For 14 crystals that contain phosphorus, the mean nearest-neighbour distance and density were calculated with LDA using SIESTA. The results are collected in the following table. No calculation is involved in the mean atomic mass, which is fixed by the chemical formula.

```
crystal        structure  mean atomic mass (u)  mean nearest-neighbour distance (Å)  density (g/cm³)
Cd3AsP              Cmme                    89                                 2.64              6.2
LiIn3P2Te2         P-4m2                    84                                 2.59              5.0
Rh2P        antifluorite                    79                                 2.37              9.6
Ga5Sb3P2            Imm2                    78                                 2.44              5.3
SnP                 R-3m                    75                                 2.54              4.9
In7P6N              Imm2                    72                                 2.43              5.1
Zn3SbP              Pmm2                    70                                 2.47              5.8
AlGa4AsP4            R3m                    50                                 2.36              4.1
BSbP2              P-4m2                    49                                 2.19              4.6
Al2GaInP4           P3m1                    45                                 2.38              3.5
Ga3P3H2              R3m                    38                                 1.90              3.8
NbPO4               Cmmm                    31                                 1.76              5.6
AlSiPS              P3m1                    30                                 2.29              2.4
B2PN                 R3m                    17                                 1.68              3.2
```

The data suggest that density and mean atomic mass are linked, in the sense that a higher mean atomic mass is mostly found together with a higher density. Against this tendency, Zn3SbP has a higher density than LiIn3P2Te2 (5.8 g/cm³ and 5.0 g/cm³) but a lower mean atomic mass (70 u and 84 u). LiIn3P2Te2 has the heavier atoms, yet it is less dense than Zn3SbP. Its atoms take up more room (27.811 Å³ against 20.073 Å³ per atom), and that accounts for the difference in density. Another case of this kind concerns NbPO4 and SnP. The density of NbPO4, at 5.6 g/cm³, is higher than the 4.9 g/cm³ found for SnP. Nevertheless, its mean atomic mass is lower, with 31 u compared with 75 u. Although the atoms of SnP are heavier than those of NbPO4, SnP has the lower density. This follows entirely from the volume per atom, which is 25.531 Å³ for SnP and 9.302 Å³ for NbPO4. The 3 crystals that contain aluminium have a mean density of 3.3 g/cm³, compared with 5.4 g/cm³ for the remaining ones.